# Calculated distance to the site's neighbours and change in volume per atom for point defects in crystals that contain nitrogen

The table below lists the distance to the site's neighbours and change in volume per atom of 12 point defects in crystals that contain nitrogen, all calculated with MACE-MPA-0 in MACE 0.3.16.

| crystal | crystal structure | defect | mean distance to neighbours (Å) | change in volume (%) |
|---|---|---|---|---|
| HfTi2N3 | I4/mmm | Nb-doped, cell of 30 atoms | 2.2019 | -0.750 |
| AgCSN | Pnnm | 12.5% Se | 1.8229 | 1.145 |
| AlIn3N4 | R3m | Sc-doped, cell of 32 atoms | 2.0918 | -0.518 |
| Zr2CN | P4/mmm | 4.17% Hf | 2.3422 | -0.218 |
| Al5InN6 | P3m1 | Si-doped, cell of 48 atoms | 2.3701 | 2.361 |
| GaAlN2 | P-4m2 | C-doped, cell of 32 atoms | 1.9439 | 0.599 |
| InN | wurtzite | Y-doped, cell of 48 atoms | 2.2566 | 0.618 |
| MgSiN2 | Pna2_1 | 6.25% Se | 2.2764 | 5.361 |
| CuPN2 | I-42d | 6.25% Mo | 1.9447 | 1.369 |
| TaWN2 | Pmm2 | 8.33% C | 2.1909 | 0.401 |
| Al2Ga4P3N3 | P3m1 | Ge-doped, cell of 36 atoms | 2.3780 | -0.028 |
| HfTi3C3N | R3m | Nb-doped, cell of 32 atoms | 2.2201 | 0.611 |

Change in volume per atom and distance to the site's neighbours don't seem to be connected in any obvious way here. If you sort by distance to the site's neighbours, Ge-doped Al2Ga4P3N3 comes out on top with 2.3780 Å and AgCSN with 12.5% Se at the bottom with 1.8229 Å.